The table lists the basal-plane lattice thermal conductivity at 300 K, band gap, density and maximum zone-centre phonon frequency without LO shift of 13 crystals of space group P3m1 that contain phosphorus. All values were calculated with PBEsol in the unnamed code.

```
crystal     basal-plane lattice thermal conductivity at 300 K (W/(m K))  band gap (eV)  density (g/cm³)  max. phonon at Γ, no LO shift (cm⁻¹)
AlGa3P4                                                           64.07          1.347            3.700                                443.27
Al2GaInP4                                                         37.13          1.070            3.493                                439.87
AlGa2InP4                                                         40.11          0.996            3.920                                441.08
Al6SbAs4P                                                         32.46          0.511            3.635                                425.89
Al6SbAs3P2                                                        30.24          0.426            3.437                                438.41
AlGa5As2P4                                                        28.64          0.383            4.233                                454.50
Al2In4As5P                                                        16.17          0.313            4.921                                416.77
AlIn2SbP2                                                         31.46          0.185            4.592                                419.32
In6As5P                                                           19.88          0.000            5.462                                307.66
Ga2InSb2P                                                          6.65          0.000            5.301                                333.70
In6SbAs3P2                                                        10.32          0.000            5.378                                309.59
In6SbAs4P                                                         11.14          0.000            5.497                                298.58
In6Sb2AsP3                                                         9.66          0.000            5.288                                310.14
```

The table shows a trend. Where the basal-plane lattice thermal conductivity at 300 K is higher, the band gap is mostly larger. Compare AlIn2SbP2 and AlGa5As2P4. AlIn2SbP2 has the higher basal-plane lattice thermal conductivity at 300 K, 31.46 W/(m K) against 28.64 W/(m K). But its band gap is smaller, 0.185 eV against 0.383 eV. Measured band gaps are usually larger than those calculated with PBEsol.